I calculated the change in volume per atom, gap between filled and empty levels, maximum atomic spin moment and distance to the site's neighbours of 10 carbon-doped crystals that contain nitrogen with PBEsol, using VASP 6.6.1, and put the results in the table below.

| crystal | crystal structure | defect | change in volume (%) | gap between filled and empty levels (eV) | max. spin moment of an atom (μB) | mean distance to neighbours (Å) |
|---|---|---|---|---|---|---|
| ZrBN2Cl | I-4m2 | C-doped, cell of 25 atoms | 1.333 | 0.57 | 0.30 | 1.46 |
| AlB5N6 | R3 | C-doped, cell of 48 atoms | 0.573 | 0.28 | 0.29 | 1.58 |
| P3N5 | Imm2 | C-doped, cell of 32 atoms | 0.168 | 0.23 | 0.30 | 1.68 |
| AlBN2 | C222 | C-doped, +3% biaxial strain in the (110) plane, cell of 32 atoms | 0.627 | 0.03 | 0.20 | 1.69 |
| Si3N4 | P6_3/m | C-doped, cell of 42 atoms | 0.952 | 0.71 | 0.35 | 1.81 |
| Si2SnN4 | Cc | C-doped, cell of 28 atoms | 1.042 | 0.68 | 0.34 | 1.84 |
| Al2GaN3 | Cmc2_1 | C-doped, cell of 36 atoms | 0.928 | 0.00 | 0.26 | 1.96 |
| Zn3MoN4 | Pmn2_1 | C-doped, cell of 32 atoms | 0.484 | 0.00 | 0.19 | 2.00 |
| Y2GaN3 | P3m1 | C-doped, cell of 24 atoms | 0.806 | 0.00 | 0.29 | 2.30 |
| YInN2 | R-3m | C-doped, cell of 28 atoms | 0.747 | 0.00 | 0.24 | 2.40 |

The gap between filled and empty levels and the maximum atomic spin moment follow each other fairly well: a larger gap between filled and empty levels mostly means a larger maximum atomic spin moment, with some exceptions. It doesn't hold for every pair. For C-doped AlBN2 I get a gap between filled and empty levels of 0.03 eV and a maximum atomic spin moment of 0.20 μB, for C-doped Y2GaN3 a gap between filled and empty levels of 0.00 eV and a maximum atomic spin moment of 0.29 μB, so C-doped AlBN2 has the larger gap between filled and empty levels but its maximum atomic spin moment is smaller.